### Calculated mean nearest-neighbour distance, Drude plasma energy and product of resistivity and mean free path for crystals with the bcc structure

Below are the mean nearest-neighbour distance, Drude plasma energy and product of resistivity and mean free path for 10 crystals with the bcc structure, calculated with r2SCAN as implemented in the unnamed code.

<table>
<tr><th>crystal</th><th>mean nearest-neighbour distance (Å)</th><th>Drude plasma energy (eV)</th><th>resistivity × mean free path (×10⁻¹⁶ Ω m²)</th></tr>
<tr><td>V</td><td>2.58</td><td>8.2</td><td>3.52</td></tr>
<tr><td>Re</td><td>2.68</td><td>11.1</td><td>3.66</td></tr>
<tr><td>Nb</td><td>2.86</td><td>9.3</td><td>3.96</td></tr>
<tr><td>Rh</td><td>2.65</td><td>8.9</td><td>4.21</td></tr>
<tr><td>Ti</td><td>2.82</td><td>6.0</td><td>4.80</td></tr>
<tr><td>Hf</td><td>3.07</td><td>6.4</td><td>5.53</td></tr>
<tr><td>Zr</td><td>3.10</td><td>6.4</td><td>5.76</td></tr>
<tr><td>Sn</td><td>3.27</td><td>11.7</td><td>5.79</td></tr>
<tr><td>Ag</td><td>2.83</td><td>9.4</td><td>8.35</td></tr>
<tr><td>Lu</td><td>3.37</td><td>4.4</td><td>8.90</td></tr>
</table>

Crystals with a larger mean nearest-neighbour distance tend to have a larger product of resistivity and mean free path as well, though the trend is not strict. One pair that goes against the trend is Nb and Ti. The mean nearest-neighbour distance is 2.86 Å for Nb and 2.82 Å for Ti, while the product of resistivity and mean free path is 3.96 ×10⁻¹⁶ Ω m² and 4.80 ×10⁻¹⁶ Ω m², so the product of resistivity and mean free path of Nb is smaller despite its larger mean nearest-neighbour distance. Despite a very similar mean nearest-neighbour distance, 2.86 Å and 2.83 Å, the product of resistivity and mean free path of Nb (3.96 ×10⁻¹⁶ Ω m²) is clearly different from that of Ag (8.35 ×10⁻¹⁶ Ω m²).